### The defect formation energy and maximum shift of a host atom of scandium vacancies

The calculations cover 6 scandium vacancies. They were run with LDA in the unnamed code. The table collects the resulting defect formation energy and maximum shift of a host atom.

```
crystal	crystal structure	defect	defect formation energy (eV)	max. shift of a host atom (Å)
Sc4Co7Ge6	Im-3m	Sc vacancy, cell of 33 atoms	4.3	0.13
Sc3InN4	Pmmm	Sc vacancy (site 2 of 2), cell of 31 atoms	9.6	0.14
Y2ScAlN4	R-3m	Sc vacancy, cell of 31 atoms	10.5	0.15
Sc2InN3	P-3m1	Sc vacancy, +3% biaxial strain in the (0001) plane, cell of 23 atoms	9.7	0.16
ScAlN2	P3m1	Sc vacancy, cell of 35 atoms	10.7	0.16
ScZnInO4	R3m	Sc vacancy, cell of 27 atoms	12.8	0.42
```

A larger maximum shift of a host atom usually means a higher defect formation energy in this table. The link is a tendency, not an exact one. An exception appears with the Sc vacancy in Sc2InN3 and the Sc vacancy in Y2ScAlN4. Of the two, the Sc vacancy in Sc2InN3 has the larger maximum shift of a host atom: 0.16 Å versus 0.15 Å. Its defect formation energy, however, is lower: 9.7 eV versus 10.5 eV. Of all crystals in the table, the Sc vacancy in ScZnInO4 has the highest defect formation energy, at 12.8 eV. The lowest defect formation energy belongs to the Sc vacancy in Sc4Co7Ge6, at 4.3 eV.

Two conventions apply. The defects are neutral. Their energies refer to exchange of atoms with the pure elements.